## Bulk modulus, Poisson's ratio and shear modulus, computed for crystals of four elements

Listed here are 9 crystals of four elements with their bulk modulus, Poisson's ratio and shear modulus. The values come from calculations with PET-MAD-S 1.6, run in UPET 0.3.1. Being fixed by the formula, the mean atomic mass is listed for reference and was not calculated.

| crystal | structure | mean atomic mass (u) | bulk modulus (GPa) | Poisson's ratio | shear modulus (GPa) |
|---|---|---|---|---|---|
| TiWSi2Ge2 | F222 | 72.2 | 152 | 0.195 | 116.8 |
| TiNb2AlC2 | P6_3/mmc | 47.4 | 186 | 0.206 | 136.2 |
| Ga4GeSb2Se | I-42m | 84.3 | 52 | 0.260 | 29.5 |
| Sc4Zr2VTe2 | Amm2 | 74.3 | 70 | 0.273 | 37.4 |
| Al2InSbP2 | P3m1 | 58.7 | 64 | 0.295 | 30.2 |
| Mg3Zn2Cd4Se9 | Cm | 75.8 | 51 | 0.335 | 18.8 |
| Mg2Cd2Te3Se | R3m | 91.9 | 38 | 0.347 | 13.1 |
| CdHg4Te4Se | P1 | 150.4 | 40 | 0.361 | 12.2 |
| GaAuAsP | Pm | 93.1 | 74 | 0.377 | 19.7 |

Of the crystals listed, TiNb2AlC2 has the highest bulk modulus, 186 GPa, and Mg2Cd2Te3Se the lowest, 38 GPa. The shear modulus and the bulk modulus mostly rise together in this table. Compared with GaAuAsP, Al2InSbP2 has a higher shear modulus, 30.2 GPa against 19.7 GPa. Even so, its bulk modulus of 64 GPa is lower than that of GaAuAsP, 74 GPa. Among the 4 crystals that contain selenium, the bulk modulus averages 45 GPa. The remaining crystals average 109 GPa.